# Change in volume per atom, maximum gap near the Fermi level and distance to the site's neighbours of point defects in crystals that contain oxygen

For 9 point defects in crystals that contain oxygen we calculated change in volume per atom, maximum gap near the Fermi level and distance to the site's neighbours with r2SCAN+D3(BJ), using the unnamed plane-wave code, and collected the results in the table.

| crystal | crystal structure | defect | change in volume (%) | max. gap near the Fermi level (eV) | mean distance to neighbours (Å) |
|---|---|---|---|---|---|
| MgGeO3 | R-3 | 16.7% S | 20.6 | 3.790 | 2.51 |
| LuVO4 | I4_1/a | 12.5% Se | 14.9 | 1.418 | 2.26 |
| ZnWO4 | P2/c | Cd-doped, cell of 24 atoms | 3.7 | 3.352 | 2.23 |
| GaAgO2 | Pna2_1 | S-doped, cell of 32 atoms | 2.7 | 0.376 | 2.25 |
| ScAlIn2O6 | P-6m2 | F-doped, cell of 30 atoms | 2.5 | 2.754 | 2.11 |
| ZnGa2O4 | spinel | As-doped, cell of 28 atoms | 2.5 | 1.459 | 2.12 |
| CaV2O5 | Pmmn | 12.5% Nb | 1.3 | 1.527 | 1.78 |
| Zr3TiO8 | P-43m | Hf-doped, cell of 48 atoms | 0.7 | 3.965 | 1.99 |
| Na2O | antifluorite | Li-doped, cell of 48 atoms | −1.2 | 2.775 | 2.24 |

Knowing the maximum gap near the Fermi level of a crystal in this table tells little about its change in volume per atom. Hf-doped Zr3TiO8 tops the table in maximum gap near the Fermi level with 3.965 eV, while S-doped GaAgO2 comes last with 0.376 eV.